Below are the shear modulus and elastic constant C33 of 15 crystals of three elements, as calculated using PBEsol in the unnamed code.

| crystal | shear modulus (GPa) | C33 (GPa) |
|---|---|---|
| MgZnSe2 (R3m) | 19.8 | 97.49 |
| MgCd2O3 (P3m1) | 20.8 | 146.78 |
| SiGe2Pb3 (P3m1) | 21.5 | 80.29 |
| ZnSiSb2 (I-42d) | 32.1 | 85.30 |
| SiGe2Sn3 (P3m1) | 33.4 | 110.97 |
| Li2NbF6 (P-31m) | 33.6 | 109.67 |
| MgZn2O3 (P3m1) | 42.4 | 187.76 |
| Al4CuW (I4/mmm) | 73.4 | 288.53 |
| ZnBe6Ni (R-3m) | 79.5 | 327.50 |
| AlCuPt2 (I4/mmm) | 82.2 | 267.71 |
| NbNi2Si2 (I4/mmm) | 87.2 | 333.08 |
| Al3Ni2Rh (P4/mmm) | 89.8 | 242.59 |
| Al3RhIr2 (P4/mmm) | 118.3 | 364.52 |
| TiVN (P4/nmm) | 137.2 | 448.92 |
| Sc2ZrN3 (P-3m1) | 174.2 | 449.81 |

There is a general tendency for the elastic constant C33 to be higher where the shear modulus is higher. Al3Ni2Rh and ZnBe6Ni are an exception: the shear modulus of Al3Ni2Rh is higher (89.8 GPa against 79.5 GPa), but its elastic constant C33 of 242.59 GPa is lower than that of ZnBe6Ni (327.50 GPa). Sc2ZrN3 shows the highest elastic constant C33 in the table, at 449.81 GPa, whilst SiGe2Pb3 shows the lowest, at 80.29 GPa. The 3 crystals that contain magnesium have a mean elastic constant C33 of 144.01 GPa, against 259.07 GPa for the remainder.